**The mean nearest-neighbour distance and band gap of crystals that contain lithium**

None of the numbers in this table were measured. They are the mean nearest-neighbour distance and band gap of 6 crystals that contain lithium, computed with r2SCAN in GPAW. The mean atomic mass in the table is not a result of the calculations. It follows directly from the chemical formula.

```
crystal	structure	mean nearest-neighbour distance (Å)	mean atomic mass (u)	band gap (eV)
Li2AlRu	F-43m	2.5839	35.48	0.0
LiNbSe3	C2/m	2.5996	67.35	0.4
LiC	Immm	1.7296	9.48	3.8
LiCu2Si	Heusler	2.4788	40.53	0.0
Li2LaCd	Heusler	3.1182	66.30	0.0
Li2S3	Cmc2_1	2.2617	22.01	1.8
```

Crystals with a larger mean nearest-neighbour distance tend to have a smaller band gap. One exception is LiNbSe3. Its mean nearest-neighbour distance of 2.5996 Å is larger than the 2.4788 Å of LiCu2Si, but its band gap, at 0.4 eV, is larger than that of LiCu2Si, at 0.0 eV.